## Crystals that contain molybdenum: mean nearest-neighbour distance, maximum atomic spin moment and density

The table lists the mean nearest-neighbour distance, maximum atomic spin moment and density of 8 crystals that contain molybdenum, calculated with rVV10 in the unnamed code. Only the formula is needed for the mean atomic mass, so it does not depend on the calculations.

\begin{tabular}{lrrrr}
\hline
crystal & mean nearest-neighbour distance (Å) & max. spin moment of an atom (μB) & density (g/cm³) & mean atomic mass (u) \\
\hline
PtMoSe4 (P2/m) & 2.58 & 0.3 & 7.5 & 101 \\
Zr2MoSnTe8 (P2/m) & 2.87 & 0.7 & 6.3 & 118 \\
Pt2MoS6 (C2/m) & 2.44 & 1.3 & 6.1 & 75 \\
ZrVMo2Se8 (P-3m1) & 2.61 & 1.2 & 6.0 & 80 \\
MoSn2Se6 (C2/m) & 2.66 & 0.6 & 5.9 & 90 \\
V3MoSe8 (P-6m2) & 2.54 & 0.9 & 5.8 & 73 \\
VMoO5 (P4/n) & 1.74 & 0.6 & 4.0 & 32 \\
MoCl3 (C2/m) & 2.43 & 1.3 & 3.7 & 51 \\
\hline
\end{tabular}

On the whole, the density is higher where the mean atomic mass is higher. MoSn2Se6 goes against this tendency. Its mean atomic mass is higher than that of Pt2MoS6 (90 u against 75 u), yet its density, 5.9 g/cm³, is lower than the 6.1 g/cm³ of Pt2MoS6.

For MoSn2Se6, the mean atomic mass is higher than for Pt2MoS6, yet the density is lower. This comes from the room each atom takes up, 25.401 Å³ against 20.429 Å³. With density equal to mean atomic mass over volume per atom, the volume wins. For the density, the extremes are PtMoSe4 at 7.5 g/cm³ and MoCl3 at 3.7 g/cm³.